Table of band gaps for crystals that contain selenium

For 11 crystals that contain selenium I ran HSE06@PBE calculations in GPAW 26.7.0. The table shows the resulting band gaps. All geometries had been relaxed with rVV10 before I ran these calculations. The average atomic mass is fixed by the formula, so it doesn't depend on the calculations.

| crystal | structure | mean atomic mass (u) | band gap (eV) |
|---|---|---|---|
| MgPbTeSe | R3m | 110 | 1.9 |
| Ge2SeS | Pmn2_1 | 64 | 1.6 |
| WMoSe4 | P-6m2 | 99 | 1.3 |
| WMoSe4 | P-3m1 | 99 | 1.3 |
| Pb4TeSeSO | Pm | 135 | 1.3 |
| Pb2SeS | Amm2 | 131 | 1.2 |
| ZnPbSe2 | P6_3mc | 108 | 1.2 |
| GeSnSe2 | Pmc2_1 | 87 | 1.1 |
| Ge4Sn4TeSe7 | Pm | 90 | 1.1 |
| MoTeSe | P-6m2 | 101 | 0.8 |
| Sn3Pb3Te3SeS2 | Cm | 125 | 0.6 |

MgPbTeSe has the largest band gap in the table at 1.9 eV, and Sn3Pb3Te3SeS2 has the smallest band gap at 0.6 eV. The mean atomic mass tells you little about the band gap in this table. I don't see a consistent pattern. I get a mean band gap of 0.9 eV for the 3 crystals that contain tin and 1.3 eV for all others. MgPbTeSe and ZnPbSe2 are a good example that a similar mean atomic mass doesn't mean a similar band gap. The mean atomic mass values are 110 u and 108 u, the band gap values 1.9 eV and 1.2 eV.